## A comparison of band gap, mean nearest-neighbour distance and effective electron mass in crystals of four elements

Calculations with PBE in VASP 6.6.1 provided the band gap, mean nearest-neighbour distance and effective electron mass of 15 crystals of four elements, which are presented in the following table. The column for mean atomic mass is derived from the chemical formulae rather than from the calculations.

```
crystal	structure	mean atomic mass (u)	band gap (eV)	mean nearest-neighbour distance (Å)	electron mass (mₑ)
TaSbN2O	Fmmm	69	0.37	2.08	0.2
ZnCd2TeSe2	Imm2	96	0.42	2.64	0.1
Ag2SnPbSe4	I-4	107	0.50	2.67	0.4
TaPb2BiS6	C2/m	100	0.51	2.58	0.3
Y6ScInN8	C2/m	50	0.55	2.39	0.3
Sc2AlGaN4	R3m	30	0.74	2.16	0.4
Mg2ZrTiO6	Fm-3m	28	1.06	2.12	0.3
SrAgHSe	P4/nmm	69	1.15	2.65	0.2
Mg3HgSe2S2	Pmm2	62	1.31	2.52	0.2
Sc2GeSnO6	R3	38	2.13	2.09	0.8
Ba3HfTi2O9	Amm2	55	2.26	2.14	0.9
Y4Zr3HfO14	R-3m	47	2.97	2.14	0.7
LaScNb2O8	C2	41	3.29	1.96	1.4
BaCaZr2O6	Cmcm	46	3.46	2.21	0.7
KLaZr2O6	Imm2	46	3.66	2.18	1.1
```

The largest band gap in the table belongs to KLaZr2O6, with 3.66 eV. At the other end of the range lies TaSbN2O, with 0.37 eV. In the majority of cases, the crystals of larger band gap are also those of larger effective electron mass.

One departure from the trend concerns Mg3HgSe2S2 and Ag2SnPbSe4. With 1.31 eV against 0.50 eV, Mg3HgSe2S2 has the larger band gap, but its effective electron mass (0.2 mₑ) is smaller than that of Ag2SnPbSe4 (0.4 mₑ). The tendency is also not borne out by SrAgHSe and TaPb2BiS6. In this case the crystal with the larger band gap, SrAgHSe at 1.15 eV versus 0.51 eV, has the smaller effective electron mass, 0.2 mₑ against 0.3 mₑ. Taking separately the 8 crystals that contain oxygen, one finds a mean band gap of 2.40 eV for them and of 0.74 eV for the rest.